The values in this table are distance to the site's neighbours and change in volume per atom for 9 point defects in crystals that contain oxygen, calculated in MACE at the MACE-MPA-0 level.

| crystal | crystal structure | defect | mean distance to neighbours (Å) | change in volume (%) |
|---|---|---|---|---|
| WO3 | ReO3 type | N-doped, cell of 32 atoms | 1.89 | 0.4 |
| Mg2ZnCdO4 | R3m | Al-doped, cell of 32 atoms | 1.99 | −0.5 |
| SiGeO4 | I4_1md | Sn-doped, cell of 36 atoms | 2.01 | 2.7 |
| Sr3Sn2O7 | Cmcm | Sb-doped, cell of 24 atoms | 2.04 | 0.2 |
| MgTiB2O6 | R-3 | 25% Cu | 2.17 | 0.2 |
| CdFeO2 | R-3m | 12.5% N | 2.26 | −0.3 |
| LiTaO3 | R3c | Sb-doped, cell of 70 atoms | 2.28 | 3.1 |
| LuY2ScO6 | P3m1 | F-doped, cell of 30 atoms | 2.30 | 0.5 |
| BaO | rock salt | N-doped, cell of 32 atoms | 2.78 | 0.0 |

At the top end of the distance to the site's neighbours column sits N-doped BaO with 2.78 Å. At the bottom end sits N-doped WO3 with 1.89 Å. In this table there is no clear relation between the distance to the site's neighbours and the change in volume per atom. The distance to the site's neighbours is almost identical for Sn-doped SiGeO4 (2.01 Å) and Sb-doped Sr3Sn2O7 (2.04 Å), while the change in volume per atom is quite different: 2.7 % against 0.2 %.